This table gives calculated values, not measured ones: the band gaps of 11 crystals of space group C2/m, obtained with HSE06@PBE in GPAW 26.7.0. All calculations use structures relaxed beforehand with PBEsol. The mean atomic mass column derives from the formula of each crystal, not from the calculations.

| crystal | band gap (eV) | mean atomic mass (u) |
|---|---|---|
| Ge3Sn2Te5 | 0.341 | 109.3 |
| BaMg2BiAs | 1.238 | 94.0 |
| MgZn2CdSn2O8 | 2.143 | 45.2 |
| Sr2BiSbO6 | 3.023 | 60.2 |
| SnCO4 | 3.228 | 32.5 |
| ZnGeO3 | 3.371 | 37.2 |
| MgZn2O3 | 3.466 | 33.8 |
| YAl6GaN8 | 4.167 | 27.0 |
| NbGaO4 | 5.586 | 37.8 |
| LiNbO3 | 5.606 | 29.6 |
| Y2Ge2O7 | 5.905 | 39.6 |

The largest band gap belongs to Y2Ge2O7 (5.905 eV), the smallest to Ge3Sn2Te5 (0.341 eV). Where the band gap is larger, the mean atomic mass is mostly lower. The tendency does not hold between Y2Ge2O7 and SnCO4: the band gap is 5.905 eV for Y2Ge2O7 and 3.228 eV for SnCO4, but the mean atomic mass is 39.6 u for Y2Ge2O7 and 32.5 u for SnCO4, so Y2Ge2O7 has the higher mean atomic mass. For the 3 crystals that contain tin, the mean band gap comes to 1.904 eV. The remaining crystals average 4.045 eV.